**Band gaps of crystals that contain molybdenum**

Values of band gaps for 12 crystals that contain molybdenum are given below. They were calculated with FLEUR at the PBEsol level. Before these calculations, all structures had been relaxed with PBE+D3(BJ). Unlike the other columns, the mean atomic mass follows directly from the formula.

```
crystal    structure  band gap (eV)  mean atomic mass (u)
MoN           I4/mmm          0.000                  55.0
WMo3S8         P-6m2          0.720                  60.7
ReMoS4            Cm          0.000                  68.4
NbMoSe2S2      P-6m2          0.000                  68.5
MoSeS         P6_3mc          0.633                  69.0
Mo2Se3S         P3m1          0.623                  76.8
WMoSe2S2       P-6m2          0.579                  83.6
MoTeS          P-3m1          0.000                  85.2
WMoSe4         P-6m2          0.749                  99.3
MoTeSe           R3m          0.538                 100.8
Mo2Te3Se        P3m1          0.417                 108.9
WMoTe2Se2       P3m1          0.589                 115.5
```

We find no clear trend of the mean atomic mass with the band gap in this set. WMoSe2S2 and WMoTe2Se2 have nearly the same band gap, 0.579 eV and 0.589 eV. Their mean atomic masses differ clearly: 83.6 u against 115.5 u.